# Point defects in crystals that contain niobium: change in volume per atom and distance to the site's neighbours

Below are change in volume per atom and distance to the site's neighbours of 7 point defects in crystals that contain niobium. The values come from PET-MAD-S 1.6 calculations run in UPET.

```
crystal  crystal structure                                                               defect  change in volume (%)  mean distance to neighbours (Å)
NbPb2               P6_222                                                             16.7% Mo                  -0.8                            3.129
YNb6Sn6             P6/mmm                                                             4.17% Al                  -0.5                            2.911
Nb3Pt                Pm-3n                                                             12.5% Ni                  -0.6                            2.836
ZrNb3C4               R-3m                                           Hf-doped, cell of 32 atoms                   0.2                            2.277
Ta3NbC4              Pm-3m                                           Hf-doped, cell of 32 atoms                   0.5                            2.247
TaNb2N3              P-6m2  W-doped, +1.5% biaxial strain in the (0001) plane, cell of 24 atoms                  -0.5                            2.210
NbSiC2                 R3m                                           Al-doped, cell of 28 atoms                   1.4                            2.042
```

Change in volume per atom and distance to the site's neighbours tend to move in opposite directions: where change in volume per atom is larger, distance to the site's neighbours is usually smaller. Hf-doped ZrNb3C4 and W-doped TaNb2N3 go against this tendency. Hf-doped ZrNb3C4 has the larger change in volume per atom (0.2 % against -0.5 %), yet its distance to the site's neighbours is larger: 2.277 Å against 2.210 Å. Mean change in volume per atom: 0.7 % for the 3 crystals that contain carbon, -0.6 % for the rest. At the top of the change in volume per atom range is Al-doped NbSiC2 with 1.4 %. At the bottom is NbPb2 with 16.7% Mo with -0.8 %.